The volume per atom and net spin moment per atom outside the frozen 4f shells reported here for 19 crystals that contain samarium are calculated values. I obtained them with PBE, as implemented in VASP, and list them in the table. I obtained the mean atomic mass from the chemical formula alone, not from the calculations.

| crystal | structure | mean atomic mass (u) | volume per atom (Å³) | net moment per atom, without frozen 4f (μB) |
|---|---|---|---|---|
| SmYFe6 | R3m | 71.79 | 15.5 | 1.52 |
| Sm2Mn3Cu9P7 | Pm | 59.73 | 14.4 | 0.21 |
| SmMn5Ga7 | Imm2 | 70.24 | 15.2 | 0.71 |
| RbSmFe4As4 | P4/mmm | 75.89 | 19.0 | 0.00 |
| Sm2Mn2CoSi5 | Ibam | 61.00 | 15.7 | 0.19 |
| Sm3Cr4Ge4 | Immm | 86.33 | 20.2 | 0.00 |
| SmMn4Co8 | I4/mmm | 64.74 | 12.3 | 1.13 |
| SmV6Ga4In2 | Immm | 74.20 | 17.4 | 0.00 |
| Sm2Al2Fe15 | R-3m | 62.76 | 13.5 | 1.47 |
| SmNi2As2 | P4/nmm | 83.52 | 16.5 | 0.00 |
| SmCrGe3 | P6_3/mmc | 84.05 | 18.6 | 0.27 |
| Sm3Co4Sn2As2 | Immm | 97.64 | 18.9 | 0.28 |
| Sm2Co3C6 | Cmmm | 49.96 | 10.4 | 0.05 |
| SmGa2Ni3 | P-62m | 77.65 | 15.4 | 0.00 |
| SmCdCoCu4 | R-3m | 82.27 | 15.7 | 0.13 |
| Sm2Mn2Ni15 | R-3m | 67.95 | 12.9 | 0.69 |
| SmCo2C2 | Fddd | 58.45 | 11.6 | 0.00 |
| Sm2CoSn3 | P6/mmm | 119.30 | 25.2 | 0.00 |
| SmTbNi17 | R3m | 68.79 | 12.6 | 0.37 |

In this set, the volume per atom is largest for Sm2CoSn3 and smallest for Sm2Co3C6, at 25.2 Å³ and 10.4 Å³ respectively. I observe a general tendency for the mean atomic mass to be higher in crystals whose volume per atom is larger, with some exceptions. An exception is Sm2Mn2CoSi5: its volume per atom of 15.7 Å³ is larger than that of SmTbNi17 (12.6 Å³), but its mean atomic mass is lower, 61.00 u compared with 68.79 u. Calculations with PBE usually overestimate volumes by a small amount, which leads to slightly underestimated densities.